**Point defects in crystals that contain iron and their calculated maximum atomic spin moment, density of states near the Fermi level, change in volume per atom and distance to the site's neighbours**

What you see in the table are the maximum atomic spin moment, density of states near the Fermi level, change in volume per atom and distance to the site's neighbours of 11 point defects in crystals that contain iron, calculated with PBE using VASP 6.6.1.

| crystal | crystal structure | defect | max. spin moment of an atom (μB) | DOS within 0.4 eV of the Fermi level (states/eV per atom) | change in volume (%) | mean distance to neighbours (Å) |
|---|---|---|---|---|---|---|
| FeSe | NiAs type | 25% As | 2.398 | 1.120 | -2.21 | 2.497 |
| FeNiPt | P3m1 | 25% Co, −1% biaxial strain in the (0001) plane | 2.864 | 0.964 | -0.36 | 2.609 |
| FePd3 | Cu3Au type | Co-doped, cell of 32 atoms | 3.295 | 1.079 | -0.20 | 2.749 |
| FeCo | R-3m | Zn-doped, cell of 32 atoms | 2.486 | 1.147 | 0.23 | 2.537 |
| Fe2As | P4/nmm | 12.5% Ge | 2.581 | 0.966 | 0.25 | 2.487 |
| SrFeCO2 | P4/mmm | Ni-doped, cell of 30 atoms | 2.014 | 0.395 | 0.29 | 1.971 |
| HfFe2 | cubic Laves | Zn-doped, cell of 24 atoms | 1.828 | 0.835 | 0.43 | 2.517 |
| FePt | P4/mmm | 25% Au, +1.6% biaxial strain in the (001) plane | 2.987 | 0.804 | 1.53 | 2.733 |
| BaAl9Fe2 | P6/mmm | Cr-doped, cell of 24 atoms | 1.617 | 0.521 | 1.80 | 2.526 |
| Fe7Co | Im-3m | Au-doped, cell of 32 atoms | 2.531 | 0.787 | 2.84 | 2.579 |
| FeNiB2 | Pmc2_1 | 6.25% S | 0.542 | 0.541 | 3.19 | 2.030 |

As a rough pattern, crystals with a larger maximum atomic spin moment also tend to have a larger distance to the site's neighbours, though not every pair follows it. One pair that breaks the pattern is Fe2As with 12.5% Ge and Cr-doped BaAl9Fe2. The maximum atomic spin moment of Fe2As with 12.5% Ge is 2.581 μB and that of Cr-doped BaAl9Fe2 is 1.617 μB, yet the distance to the site's neighbours of Fe2As with 12.5% Ge, 2.487 Å, is smaller than the 2.526 Å of Cr-doped BaAl9Fe2. If you scan the maximum atomic spin moment column, the top value belongs to Co-doped FePd3 with 3.295 μB and the bottom value to FeNiB2 with 6.25% S with 0.542 μB.